This section reports calculated elastic constant C12 and shear modulus for 16 crystals of four elements. All values were obtained with MACE-MPA-0 as implemented in MACE 0.3.16.

```
crystal             C12 (GPa)  shear modulus (GPa)
La2ScTiO6 (P4/mmm)     139.15                 86.7
ZrMoCS (P-6m2)         123.60                 66.0
Al2Ga2AsN3 (R3m)        80.58                 54.5
ZrHf2SnO8 (R3m)        149.95                 96.8
Sr2HfNbO6 (P4/m)        99.49                 80.5
La2ZnSiO6 (R-3)        129.11                 70.5
TaNbGa2Fe4 (R-3m)      152.46                100.2
BaSrHf6O12 (R3m)       107.57                 25.1
CoPdRu2Si8 (P4mm)      144.09                 35.7
Al2In4PN5 (P3m1)        79.82                 46.6
CuPdSnBi (P3m1)         72.15                 21.2
Al3Ga3In2N8 (P-4)      135.09                 92.9
Al4AsP3O16 (I-4)         2.40                 22.1
Al3GaPN3 (P3m1)         89.77                 71.0
AlIn3P3N (P3m1)         62.85                 34.3
Mg3Zn3Cd2O8 (P3m1)      81.24                 33.5
```

No crystal in the table exceeds the shear modulus of TaNbGa2Fe4, which is 100.2 GPa, and none falls below that of CuPdSnBi, which is 21.2 GPa. Crystals with a higher shear modulus tend to have a higher elastic constant C12 as well, although the relation is not strict.

Not every pair follows the trend, however. Sr2HfNbO6 has a higher shear modulus than CoPdRu2Si8, with 80.5 GPa compared with 35.7 GPa, but its elastic constant C12 of 99.49 GPa is lower than the 144.09 GPa of CoPdRu2Si8. The tendency likewise fails for Al2Ga2AsN3 relative to BaSrHf6O12. With values of 54.5 GPa and 25.1 GPa, the shear modulus of Al2Ga2AsN3 is higher, whereas its elastic constant C12 (80.58 GPa) is lower than that of BaSrHf6O12 (107.57 GPa). The mean shear modulus is 79.7 GPa for the 4 crystals that contain gallium and 51.6 GPa for all other crystals in the table.

Calculations of this kind do not establish whether all of these crystals can be synthesised, and some of them exist only on paper.